**A table of crystals of space group Cmcm and their band gap and formation energy**

For a first look at crystals of space group Cmcm, the table shows the band gap and formation energy of 11 of them, as calculated with rev-vdW-DF2 in VASP 6.6.1.

| crystal | band gap (eV) | formation energy (eV/atom) |
|---|---|---|
| CuC2N3 | 2.129 | 0.280 |
| Si2O3 | 0.707 | -2.077 |
| SrCdTeO | 0.147 | -1.380 |
| BaCdTeO | 0.791 | -1.503 |
| CuBiSeCl2 | 0.722 | -0.671 |
| AgBiTeCl2 | 1.593 | -0.591 |
| AlB2As3 | 0.375 | 0.408 |
| CaCdTeO | 0.000 | -1.224 |
| ZrCoH3 | 0.000 | -0.434 |
| Ti2TeSeC | 0.000 | -0.584 |
| YGaBN3 | 0.611 | -0.652 |

In this table, the band gap and the formation energy are not related in any clear way. The highest formation energy belongs to AlB2As3 (0.408 eV/atom), and the lowest to Si2O3 (-2.077 eV/atom).